Calculated maximum shift of a host atom and outward shift of the neighbours for point defects in crystals that contain germanium

r2SCAN calculations in the unnamed plane-wave code supply the maximum shift of a host atom and outward shift of the neighbours for the 8 point defects in crystals that contain germanium of this table.

| crystal | crystal structure | defect | max. shift of a host atom (Å) | mean outward shift of neighbours (Å) |
|---|---|---|---|---|
| Si4GeSnC4 | Cm | C vacancy (site 1 of 4), cell of 29 atoms | 0.228 | −0.1 |
| Ge2SnTe2Se | Cm | Te vacancy (site 2 of 2), cell of 23 atoms | 2.245 | −0.5 |
| CsGeI3 | R3m | I vacancy, cell of 44 atoms | 0.381 | 0.2 |
| Si6Ge3Sn | R3m | Si vacancy (site 6 of 6), cell of 29 atoms | 2.047 | −0.6 |
| WMoSi3Ge | Amm2 | W vacancy, cell of 35 atoms | 0.159 | 0.0 |
| Si2Ge3Sn | Cm | Si vacancy (site 1 of 3), cell of 35 atoms | 0.452 | −0.2 |
| Ti5Ge3O | P6_3/mcm | O vacancy, cell of 35 atoms | 0.079 | 0.0 |
| Ge3N4 | P31c | N vacancy (site 3 of 4), cell of 27 atoms | 0.200 | −0.1 |

A larger maximum shift of a host atom mostly goes with a smaller outward shift of the neighbours. The I vacancy in CsGeI3 runs against this: its maximum shift of a host atom is larger than that of the N vacancy in Ge3N4 (0.381 Å against 0.200 Å), yet its outward shift of the neighbours is larger (0.2 Å against −0.1 Å). The outward shift of the neighbours ranges from −0.6 Å for the Si vacancy in Si6Ge3Sn to 0.2 Å for the I vacancy in CsGeI3.